### Results for crystals of the CsCl type that contain cobalt: degree of spin polarisation near the Fermi level and Fermi velocity

The table lists the degree of spin polarisation near the Fermi level and Fermi velocity of 6 crystals of the CsCl type that contain cobalt. I calculated all values with PBEsol in FLEUR. The geometries come from a prior relaxation carried out with PBE.

```
crystal  degree of spin polarisation (%)  mean Fermi velocity (×10⁵ m/s)
HfCo                                   9                           3.532
TiCo                                  32                           3.250
BeCo                                  55                           3.504
CoRh                                  73                           2.969
CoPt                                  86                           2.375
CoPd                                  88                           2.369
```

- Of the crystals in the table, HfCo has the highest Fermi velocity, at 3.532 ×10⁵ m/s, and CoPd has the lowest Fermi velocity, at 2.369 ×10⁵ m/s.
- Crystals with a higher Fermi velocity mostly have a lower degree of spin polarisation near the Fermi level.
- Against this trend, BeCo has a degree of spin polarisation near the Fermi level of 55 %, which is higher than the 32 % of TiCo, although its Fermi velocity of 3.504 ×10⁵ m/s is higher than the 3.250 ×10⁵ m/s of TiCo.
- A pair with almost equal Fermi velocity is HfCo and BeCo, at 3.532 ×10⁵ m/s and 3.504 ×10⁵ m/s. Their degree of spin polarisation near the Fermi level differs clearly, at 9 % and 55 %.